Computed minimum optical phonon frequency and Young's modulus for crystals that contain scandium

Each row is one of 10 crystals that contain scandium, and the columns give its minimum optical phonon frequency and Young's modulus as calculated with PET-OMat-S+D3(BJ) using UPET.

| crystal | min. optical phonon at Γ (cm⁻¹) | Young's modulus (GPa) |
|---|---|---|
| ScAgCl4 (P2/m) | 36.04 | 16.48 |
| Sc2AlN3 (R3) | 131.38 | 163.42 |
| ScAlInN3 (P2_1) | 124.26 | 165.07 |
| Y6ScGaN8 (C2/m) | -52.71 | 255.80 |
| YSc3InN5 (Cm) | 126.70 | 298.42 |
| YSc3InN5 (I4mm) | 100.68 | 312.62 |
| ScAlInN3 (C2/m) | 122.04 | 320.13 |
| Sc6AlInN8 (Pmmm) | 123.50 | 346.61 |
| YSc5N6 (P4/mmm) | 119.37 | 359.53 |
| Sc2AlGaN4 (P4/mmm) | 116.14 | 373.17 |

Compare the minimum optical phonon frequency and Young's modulus columns: no clear pattern links them. Compare ScAlInN3 (P2_1) and Sc6AlInN8: the minimum optical phonon frequency is almost equal (124.26 cm⁻¹ against 123.50 cm⁻¹), while the Young's modulus is 165.07 GPa against 346.61 GPa. Sc2AlN3 has the highest minimum optical phonon frequency, 131.38 cm⁻¹, and Y6ScGaN8 the lowest, -52.71 cm⁻¹. Averaged over the 5 crystals that contain aluminium, the minimum optical phonon frequency is 123.46 cm⁻¹. The remaining crystals average 66.02 cm⁻¹.

When a phonon frequency in the table is negative, it is really imaginary. The structure is then not stable in the form given.